Computed mean nearest-neighbour distance and density for a set of crystals of three elements

For 8 crystals of three elements, the mean nearest-neighbour distance and density were calculated with PBE using CP2K, and the results are gathered in the following table. The column of mean atomic masses stands apart from the rest, as these values follow from the formula rather than from the calculations.

```
crystal,mean nearest-neighbour distance (Å),mean atomic mass (u),density (g/cm³)
Hf3Bi2S3 (P-62m),2.645,131,8.938
GaIn5Sb6 (Cm),2.806,115,5.331
TaMo3N2 (C2/m),2.123,83,11.034
ZnRh2Ge3 (Fmm2),2.615,82,8.348
ZrTiC (R3m),2.190,50,5.467
AgNbO3 (R-3),2.017,50,5.899
Ni3PdSi4 (Pm),2.324,49,6.297
ScAl3N4 (P3m1),1.927,23,3.260
```

On the whole, crystals with a larger mean nearest-neighbour distance also tend to have a higher mean atomic mass, although the tendency is not without exceptions. An exception can be seen in Ni3PdSi4 compared with TaMo3N2, since Ni3PdSi4 has a larger mean nearest-neighbour distance (2.324 Å as opposed to 2.123 Å) but a lower mean atomic mass (49 u as opposed to 83 u). Although the mean nearest-neighbour distance of Hf3Bi2S3 (2.645 Å) is almost identical to that of ZnRh2Ge3 (2.615 Å), the two differ markedly in mean atomic mass, with 131 u against 82 u.

Volumes calculated with PBE tend to be slightly larger than measured ones, which makes the resulting densities slightly too low.